Calculated density and band gap of crystals that contain carbon

Calculated values of density and band gap follow for 18 crystals that contain carbon. Method: r2SCAN+D3(BJ). Program: the unnamed code. The column of mean atomic mass needs no calculation, only the formula.

| crystal | structure | density (g/cm³) | band gap (eV) | mean atomic mass (u) |
|---|---|---|---|---|
| H4CSN2 | Pnma | 1.512 | 3.7 | 9.5 |
| SiC | C2/m | 3.107 | 0.5 | 20.0 |
| C11F7 | C2/m | 2.023 | 2.3 | 14.7 |
| CuH6C2 | P2_1/c | 2.252 | 0.0 | 10.4 |
| CuSeCN | P6_3mc | 3.654 | 2.1 | 42.1 |
| AgC2N3 | Cmcm | 3.550 | 3.2 | 29.0 |
| MgH6C2 | P2_1/c | 1.207 | 4.1 | 6.0 |
| CO | Pnma | 1.117 | 6.1 | 14.0 |
| Te3H8C16 | P2_12_12_1 | 2.655 | 2.2 | 21.6 |
| H8C16S3 | P2_12_12_1 | 1.648 | 3.0 | 11.0 |
| HC4IN | P-1 | 2.984 | 1.4 | 27.1 |
| CO2 | Pnma | 1.738 | 7.3 | 14.7 |
| TeH4C9N2 | C2/m | 2.559 | 0.0 | 16.7 |
| C4S3Br4 | P-1 | 3.063 | 1.5 | 42.2 |
| H4SeCN2 | P-42_1m | 1.866 | 3.7 | 15.4 |
| PdH12C12N2Cl4 | P-1 | 2.034 | 1.4 | 14.0 |
| TeH6C8 | P2_1 | 2.156 | 2.2 | 15.3 |
| Se2C | Pnma | 3.219 | 2.3 | 56.7 |

At the top of the range in density stands CuSeCN, with 3.654 g/cm³. At the bottom stands CO, with 1.117 g/cm³. Crystals with a higher density mostly have a higher mean atomic mass as well.

Not every pair follows the tendency. CuH6C2 has a higher density than CO2 (2.252 g/cm³ and 1.738 g/cm³), but its mean atomic mass is lower (10.4 u and 14.7 u). More room per atom makes CO2 less dense than CuH6C2: 14.0 Å³, compared with 7.7 Å³. That outweighs the greater mean atomic mass of CO2, since density is mean atomic mass divided by volume per atom. SiC and C4S3Br4 have nearly the same density (3.107 g/cm³ and 3.063 g/cm³) but clearly different mean atomic mass: 20.0 u against 42.2 u.